**Computed values of density of states near the Fermi level, maximum shift of a host atom and defect formation energy for point defects in crystals that contain titanium**

Listed here are 8 point defects in crystals that contain titanium together with their density of states near the Fermi level, maximum shift of a host atom and defect formation energy, each calculated with r2SCAN in VASP 6.6.1.

\begin{tabular}{lrrrrr}
\hline
crystal & crystal structure & defect & DOS within 0.4 eV of the Fermi level (states/eV per atom) & max. shift of a host atom (Å) & defect formation energy (eV) \\
\hline
TiW2CN2 & P-6m2 & N-on-C antisite, cell of 24 atoms & 0.18 & 0.01 & -0.282 \\
TiBe12 & I4/mmm & Ti vacancy, cell of 51 atoms & 0.19 & 0.05 & 2.434 \\
TiTaNbC3 & I4mm & Ti vacancy, cell of 29 atoms & 0.26 & 0.08 & 5.848 \\
Zr3TiC4 & Pm-3m & Ti vacancy, cell of 31 atoms & 0.28 & 0.19 & 8.253 \\
TiNbMoSi6 & P2 & Nb-on-Ti antisite, cell of 36 atoms & 0.31 & 0.03 & 0.142 \\
Ti2Ta2NbVC6 & Amm2 & C vacancy (site 3 of 6), cell of 23 atoms & 0.37 & 0.09 & 0.714 \\
Ti4NbN5 & C2/m & N vacancy (next to 1 Nb and 5 Ti), cell of 29 atoms & 0.43 & 0.08 & 2.842 \\
Ti3Ir & Pm-3n & Ir-on-Ti antisite, cell of 32 atoms & 1.11 & 0.04 & -2.445 \\
\hline
\end{tabular}

There is a general tendency for the defect formation energy to be higher in crystals whose maximum shift of a host atom is larger. Comparing the C vacancy in Ti2Ta2NbVC6 with the Ti vacancy in TiTaNbC3 gives a counterexample. The maximum shift of a host atom is larger for the C vacancy in Ti2Ta2NbVC6 (0.09 Å against 0.08 Å), while the defect formation energy is lower (0.714 eV against 5.848 eV). Of the crystals in the table, the Ti vacancy in Zr3TiC4 has the largest maximum shift of a host atom (0.19 Å) and the N-on-C antisite in TiW2CN2 the smallest (0.01 Å). Only neutral defects are considered, and the pure elements serve as the reservoir for the atoms exchanged.